### Minimum direct gap and volume per atom for a set of crystals that contain titanium

Each of the 17 crystals that contain titanium in the table was calculated with PBE using CP2K, and the columns give their minimum direct gap and volume per atom.

| crystal | structure | minimum direct gap (eV) | volume per atom (Å³) |
|---|---|---|---|
| Ti2GeO6 | C222 | 3.6 | 19.3 |
| HfTi3O8 | Pm | 3.0 | 17.8 |
| Ti3SiO8 | Pm | 2.8 | 15.6 |
| BaTi2O5 | C2 | 2.7 | 13.3 |
| Ti2GePbO6 | I4mm | 2.6 | 14.0 |
| MgTi2PbO6 | I4mm | 2.5 | 13.7 |
| BaTi2SnO6 | Amm2 | 2.5 | 13.5 |
| BaSrHfTiO6 | Pmm2 | 2.5 | 13.7 |
| TiSnPb2O6 | Fm-3m | 2.3 | 13.5 |
| CaTiO3 | I4/mcm | 2.2 | 11.5 |
| KTi2BiO6 | I-42m | 2.0 | 12.1 |
| KScTi2O6 | I-42m | 1.9 | 11.3 |
| Ti2SnPb3O9 | Pmm2 | 1.8 | 14.8 |
| HfTiO4 | R-3m | 1.8 | 10.1 |
| Hf2TiO6 | Immm | 1.7 | 10.3 |
| Hf2Ti3O10 | R-3m | 1.6 | 9.9 |
| TiSiO4 | I4_1md | 1.5 | 9.4 |

The volume per atom ranges from 9.4 Å³ for TiSiO4 to 19.3 Å³ for Ti2GeO6. There is a general tendency in the table for the volume per atom to be larger when the minimum direct gap is larger. The trend does not hold for BaTi2O5 and Ti2SnPb3O9. With 2.7 eV, BaTi2O5 has the larger minimum direct gap (against 1.8 eV for Ti2SnPb3O9), but its volume per atom is smaller: 13.3 Å³ against 14.8 Å³.

We should keep in mind that such calculations do not show whether every one of these crystals can be made. Some are known only on paper.